Films with (11-20) faces that contain antimony: computed mean nearest-neighbour distance and surface energy

Using SevenNet at the SevenNet-0 level, we obtain the mean nearest-neighbour distance and surface energy of 9 films with (11-20) faces that contain antimony, listed in the table.

| crystal | crystal structure | film | mean nearest-neighbour distance (Å) | surface energy (J/m²) |
|---|---|---|---|---|
| Mg4AlSb(11-20) | R-3m | 7.0 Å | 2.8475 | 0.471 |
| Al2Ga2InSb5(11-20) | R3m | 8.9 Å | 2.6808 | 0.369 |
| Mn2BiSb(11-20) | P-6m2 | 6.3 Å | 2.6802 | 0.779 |
| AlInSbP(11-20) | P3m1 | 8.5 Å | 2.5226 | 0.283 |
| Ga3SbAs2(11-20) | P3m1 | 8.3 Å | 2.4929 | 0.433 |
| Ga5Sb2As2P(11-20) | R3m | 6.2 Å | 2.4819 | 0.442 |
| Ga3SbAsP(11-20) | P3m1 | 8.1 Å | 2.4405 | 0.455 |
| GaBSb2(11-20) | R3m | 4.0 Å | 2.3140 | 0.286 |
| AlB2SbP2(11-20) | P3m1 | 5.4 Å | 2.0310 | 0.498 |

Mn2BiSb(11-20) has the highest surface energy in the table (0.779 J/m²), and AlInSbP(11-20) has the lowest surface energy (0.283 J/m²). Comparing the surface energy with the mean nearest-neighbour distance, we see no consistent pattern.